Table entries give the minimum direct gaps for 17 crystals that contain silicon. These values come from RPBE calculations carried out in VASP. Each crystal structure had first been relaxed using PBEsol. The mean atomic mass requires no calculation of the crystal. It is fixed by the composition.

```
crystal	structure	mean atomic mass (u)	minimum direct gap (eV)
Ca2SiO4	P2_1/c	24.6	5.2
BaSiN2	Cmce	48.4	3.1
SiC	P6_3mc	20.0	3.4
SiGeSnPbO8	Imm2	46.2	0.6
HfSiGeSnO8	Imm2	43.8	2.1
SiSnS4	C2	45.8	1.8
Zr2SiGeO8	Pmmm	34.3	1.5
Al2SiO5	C2/c	20.3	6.0
Si3N4	P6_3/m	20.0	4.6
Si2Sb2O7	Fd-3m	37.4	2.6
ZnSiO3	R-3	28.3	4.2
SiO2	P3_221	20.0	6.3
Sc2GaInSiO8	Cm	33.1	3.3
Al2SiO5	P-1	20.3	5.9
SiO2	Pccn	20.0	5.9
Si7Sn5	Cm	65.8	0.4
SiO2	Pna2_1	20.0	5.9
```

- In general, the minimum direct gap falls as the mean atomic mass rises, though not in every case.
- The tendency does not hold for BaSiN2 and Zr2SiGeO8: BaSiN2 has the higher mean atomic mass, 48.4 u against 34.3 u, but a larger minimum direct gap, 3.1 eV against 1.5 eV.
- The minimum direct gap ranges from 0.4 eV for Si7Sn5 to 6.3 eV for SiO2 (P3_221).
- With mean atomic masses of 20.0 u and 20.3 u, SiC and Al2SiO5 (C2/c) are close in mean atomic mass. In minimum direct gap they are far apart, at 3.4 eV and 6.0 eV.
- A mean minimum direct gap of 1.2 eV is found for the 4 crystals that contain tin. The rest of the table gives a mean of 4.5 eV.